For 12 films with (010) faces I computed net spin moment per atom and density of states near the Fermi level at the PBEsol level in SIESTA 5.4.2. The table gives the values. I took the crystal structures from a previous relaxation with PBE.

| crystal | crystal structure | film | net moment per atom (μB) | DOS within 0.2 eV of the Fermi level (states/eV per atom) |
|---|---|---|---|---|
| MnFeCo2(010) | Immm | 8.1 Å | 2.37 | 0.984 |
| FeCoB2(010) | Pmc2_1 | 7.9 Å | 0.51 | 0.778 |
| FeCo(010) | P2_1/m | 4.0 Å | 2.30 | 0.954 |
| Na2CoRuO4(010) | C2/m | 7.6 Å | 0.55 | 0.505 |
| VNi2(010) | Immm | 3.6 Å | 0.62 | 1.544 |
| TiV3O8(010) | Immm | 9.7 Å | 0.25 | 0.294 |
| ZrTiCrN3(010) | Imm2 | 8.8 Å | 0.40 | 0.325 |
| TiVO4(010) | Cmmm | 9.9 Å | 0.17 | 0.355 |
| Fe4Ni(010) | Fmmm | 4.0 Å | 2.34 | 1.162 |
| Fe3CoNi2(010) | C2/m | 5.4 Å | 1.96 | 1.132 |
| CoNiCu(010) | Imm2 | 3.6 Å | 0.83 | 1.341 |
| CrNiTe2(010) | Imm2 | 11.4 Å | 0.83 | 0.722 |

The largest value of net spin moment per atom in this set, 2.37 μB, is that of MnFeCo2(010). The smallest, 0.17 μB, is that of TiVO4(010). On the whole, a larger net spin moment per atom goes with a higher density of states near the Fermi level in this table. MnFeCo2(010) and VNi2(010) are an exception. MnFeCo2(010) has the larger net spin moment per atom (2.37 μB against 0.62 μB). Yet its density of states near the Fermi level is lower, at 0.984 states/eV per atom against 1.544 states/eV per atom. For the 5 crystals that contain iron, the net spin moment per atom averages 1.90 μB. For all other crystals in the table it averages 0.52 μB.